# Computed maximum atomic spin moment and defect formation energy for point defects in crystals that contain selenium

The table gives the maximum atomic spin moment and defect formation energy of 6 point defects in crystals that contain selenium, all of which I computed at the PBEsol level using CP2K 2026.2.

| crystal | crystal structure | defect | max. spin moment of an atom (μB) | defect formation energy (eV) |
|---|---|---|---|---|
| Nb3ReSe8 | – | Se vacancy (site 3 of 4), sheet, cell of 35 atoms | 0.000 | 2.590 |
| FeSe2 | Pnnm | Se-on-Fe antisite, cell of 24 atoms | 0.443 | 4.566 |
| RbLiSe | P4/nmm | H interstitial, cell of 25 atoms | 0.562 | 1.995 |
| ZrHfSe4 | I-4m2 | Hf vacancy, cell of 29 atoms | 0.000 | 5.664 |
| SnSe | rock salt | Sn-on-Se antisite, cell of 32 atoms | 0.000 | 0.848 |
| Nb4VSe8 | P6_3/mmc | Se vacancy (3-fold site), cell of 25 atoms | 2.185 | 3.319 |

The defect formation energy does not follow the maximum atomic spin moment in any clear way here.